Using UPET 0.3.1 at the PET-MAD-S 1.6 level, we calculated the mean nearest-neighbour distance, transverse speed of sound, Poisson's ratio and longitudinal speed of sound of 20 crystals of space group P1. The values are listed below.

```
crystal        mean nearest-neighbour distance (Å)  transverse speed of sound (km/s)  Poisson's ratio  longitudinal speed of sound (km/s)
Ga2In6Te6SeS                                 2.917                             1.631           0.3050                                3.08
Cd4HgTe4Se                                   2.757                             1.458           0.3527                                3.06
HfZn3AlGa2                                   2.753                             2.579           0.2630                                4.55
Ba2Se3S                                      2.641                             1.633           0.3334                                3.27
Al2CuAgTe4                                   2.594                             1.814           0.3381                                3.67
Cd12TeSeS10                                  2.558                             1.769           0.3761                                3.97
Hg2GeSnSb3P                                  2.553                             1.702           0.3202                                3.31
Al3In3Sb2AsP3                                2.500                             2.661           0.2743                                4.77
Zn2Pb2SbAsP2                                 2.480                             2.062           0.2909                                3.80
ZnAu2GeTe2Se2                                2.471                             1.219           0.2826                                2.21
Zn2Sn2SbAsP2                                 2.462                             2.543           0.2613                                4.47
Zn2Ge2SbAsP2                                 2.400                             2.830           0.2517                                4.91
Al2Ga4As3P3                                  2.389                             3.237           0.2468                                5.58
AlIn5SbAs3PN                                 2.370                             2.353           0.2980                                4.39
Zn2Si2SbAsP2                                 2.344                             3.223           0.2389                                5.50
TaNbPN                                       2.309                             3.687           0.2510                                6.39
Ga4B2Sb3P3                                   2.216                             3.238           0.2174                                5.39
SiGeSeS3                                     2.178                             2.369           0.2272                                3.99
Zn4Si3GeN8                                   1.821                             4.262           0.2838                                7.76
Mg3ZnSi4N8                                   1.820                             5.616           0.2375                                9.57
```

As the longitudinal speed of sound becomes higher, the transverse speed of sound mostly becomes higher too, with some exceptions. The trend does not hold everywhere. Compare Cd12TeSeS10 and Al2CuAgTe4, with a longitudinal speed of sound of 3.97 km/s and 3.67 km/s respectively. Although Cd12TeSeS10 has the higher longitudinal speed of sound, its transverse speed of sound of 1.769 km/s is lower than the 1.814 km/s found for Al2CuAgTe4. The series Zn2Si2SbAsP2 3.223 km/s, Zn2Ge2SbAsP2 2.830 km/s, Zn2Sn2SbAsP2 2.543 km/s, Zn2Pb2SbAsP2 2.062 km/s differs in one element only, taken successively down its group. Along it, the transverse speed of sound falls each time.